For 8 crystals of two elements, we calculated the volume per atom, minimum optical phonon frequency, band gap and maximum zone-centre phonon frequency without LO shift with PW91, using VASP 6.6.1, and gathered the results in the table.

\begin{tabular}{lrrrr}
\hline
crystal & volume per atom (Å³) & min. optical phonon at Γ (cm⁻¹) & band gap (eV) & max. phonon at Γ, no LO shift (cm⁻¹) \\
\hline
Na2Te (antifluorite) & 32.8 & 132.94 & 2.05 & 157.5 \\
CaCl2 (Pnnm) & 28.9 & 25.55 & 5.37 & 239.2 \\
Si3Ge (P3m1) & 21.2 & 86.99 & 0.43 & 479.4 \\
LaB2 (I4/mmm) & 19.0 & 141.75 & 0.00 & 1092.6 \\
Li3Cd (Fm-3m) & 18.4 & 171.75 & 0.00 & 339.5 \\
Li3Ag (Fm-3m) & 16.9 & 159.09 & 0.00 & 349.2 \\
CrSi2 (fluorite) & 15.2 & 239.82 & 0.00 & 306.9 \\
ZrO2 (P4\_2/nmc) & 11.5 & 78.53 & 4.00 & 623.0 \\
\hline
\end{tabular}

Crystals with a larger band gap tend to have a lower minimum optical phonon frequency, though not in every case. Compare Na2Te with Si3Ge. Na2Te has a larger band gap, 2.05 eV against 0.43 eV, and still its minimum optical phonon frequency, at 132.94 cm⁻¹, is higher than that of Si3Ge, at 86.99 cm⁻¹.

Volumes from PW91 tend to be a little larger than measured, which makes the densities come out slightly low.